Calculated surface energy and mean nearest-neighbour distance of films that contain tellurium

Below are 13 films that contain tellurium. Their surface energy and mean nearest-neighbour distance were computed at the PET-OMat-S level with UPET.

```
crystal          crystal structure    film  surface energy (J/m²)  mean nearest-neighbour distance (Å)
Cd4HgTe5(100)                 Imm2   4.6 Å                  0.139                               2.7876
CuBiTeO(100)                P4/nmm   8.0 Å                  0.288                               2.3564
CdTe(10-10)               wurtzite  12.1 Å                  0.169                               2.8182
ScCoTe(110)           half-Heusler   6.3 Å                  1.083                               2.5283
CuAgAs2Te2(100)             Pmn2_1   6.5 Å                  0.206                               2.5347
KInTe2(101)                 I4/mcm  11.4 Å                  0.264                               2.9817
Cu2SnTe3(010)                 Imm2  19.3 Å                  0.257                               2.6059
FeTeS(100)                  Pmn2_1   9.0 Å                  0.780                               2.2745
Ge2SnTe2S(010)                  Cm   6.3 Å                  0.336                               2.6308
Ge2SnTe2Se(010)                 Cm   4.2 Å                  0.153                               2.7378
MnTe(11-20)              NiAs type   8.4 Å                  0.412                               2.7568
CdPbTe2(11-20)                R-3m   9.0 Å                  0.114                               2.8880
TeO2(001)               P2_12_12_1   8.8 Å                  0.445                               1.8826
```

- A tendency appears when we sort by the mean nearest-neighbour distance. As the mean nearest-neighbour distance becomes larger, the surface energy mostly becomes lower.
- An exception to the trend: KInTe2(101) has a larger mean nearest-neighbour distance than Ge2SnTe2Se(010) (2.9817 Å against 2.7378 Å), but a higher surface energy (0.264 J/m² against 0.153 J/m²).
- For ScCoTe(110) the surface energy is 1.083 J/m², the highest value in the table. For CdPbTe2(11-20) it is 0.114 J/m², the lowest value.